This entry collects 17 crystals of three elements. For each one I list the band gap and bulk modulus, calculated in VASP 6.6.1 at the HSE06 level.

```
crystal     structure  band gap (eV)  bulk modulus (GPa)
K2PtCl6         Fm-3m          3.350                13.4
ScCuSe2          R-3m          2.000                55.2
CdSiP2          I-42d          2.036                84.0
AlAgTe2         I-42d          2.074                45.3
CsZnSb          P-6m2          1.064                25.4
MgZnS2           P3m1          3.646                68.1
LaAlO3           R-3c          5.501               200.7
KTaO3             R-3          6.116                80.5
LiMgAs   half-Heusler          1.960                50.8
TaIrGe   half-Heusler          1.647               220.6
AlAgTe2         P-4m2          1.447                45.9
ScInS2           R-3m          0.831                52.2
MgAl2O4        spinel          7.204               203.5
NbRuBi   half-Heusler          1.116               175.3
MgCdTe2         P-4m2          2.302                38.5
B2SbAs          P-4m2          1.157               125.8
MgSiAs2         I-42d          1.839                66.8
```

The bulk modulus of TaIrGe, 220.6 GPa, is the highest bulk modulus here, while that of K2PtCl6, 13.4 GPa, is the lowest bulk modulus. There is no clear trend linking the bulk modulus to the band gap across these rows. I split the table: the 3 crystals that contain oxygen average 161.6 GPa in bulk modulus, the remaining ones 76.2 GPa.